Young's modulus, density of states near the Fermi level and transverse speed of sound for a set of crystals with the rock-salt structure that contain phosphorus

We report calculated Young's modulus, density of states near the Fermi level and transverse speed of sound for 6 crystals with the rock-salt structure that contain phosphorus. Calculations used PBEsol in the unnamed plane-wave code.

```
crystal  Young's modulus (GPa)  DOS within 0.2 eV of the Fermi level (states/eV per atom)  transverse speed of sound (km/s)
GdP                      142.0                                                       0.11                              2.89
LaP                      115.9                                                       0.11                              2.96
YP                       151.3                                                       0.11                              3.69
AlP                      125.3                                                       0.33                              3.98
ScP                      164.3                                                       0.13                              4.36
TiP                      222.1                                                       0.62                              4.51
```

The transverse speed of sound ranges from 2.89 km/s for GdP to 4.51 km/s for TiP. In most cases the transverse speed of sound is higher where the density of states near the Fermi level is higher. AlP deviates from this trend: its density of states near the Fermi level (0.33 states/eV per atom) exceeds that of ScP (0.13 states/eV per atom), yet its transverse speed of sound (3.98 km/s) is lower than that of ScP (4.36 km/s).